### Table of distance to the site's neighbours and change in volume per atom for magnesium-doped crystals

Calculations with MACE-MPA-0 in MACE 0.3.16 gave the distance to the site's neighbours and change in volume per atom of 8 magnesium-doped crystals shown in the table.

```
crystal     crystal structure                      defect  mean distance to neighbours (Å)  change in volume (%)
Ta                        bcc  Mg-doped, cell of 32 atoms                             2.92                 -0.12
SiSn                     Imm2  Mg-doped, cell of 30 atoms                             2.72                  1.70
GaInAs2                   R3m  Mg-doped, cell of 28 atoms                             2.59                 -0.47
Cu2ZnSnSe4                I-4  Mg-doped, cell of 32 atoms                             2.58                  1.67
Si2Ge                    P3m1  Mg-doped, cell of 24 atoms                             2.52                  2.62
TiC                 rock salt  Mg-doped, cell of 54 atoms                             2.22                  0.35
Ga3InO6                    R3  Mg-doped, cell of 40 atoms                             2.12                  0.59
Al2InN3                Cmc2_1  Mg-doped, cell of 24 atoms                             2.07                  1.66
```

The values of change in volume per atom give no clear indication of distance to the site's neighbours here. Mean distance to the site's neighbours: 2.26 Å for the 3 crystals that contain indium, 2.59 Å for the rest. Distance to the site's neighbours ranges from 2.07 Å for Mg-doped Al2InN3 to 2.92 Å for Mg-doped Ta.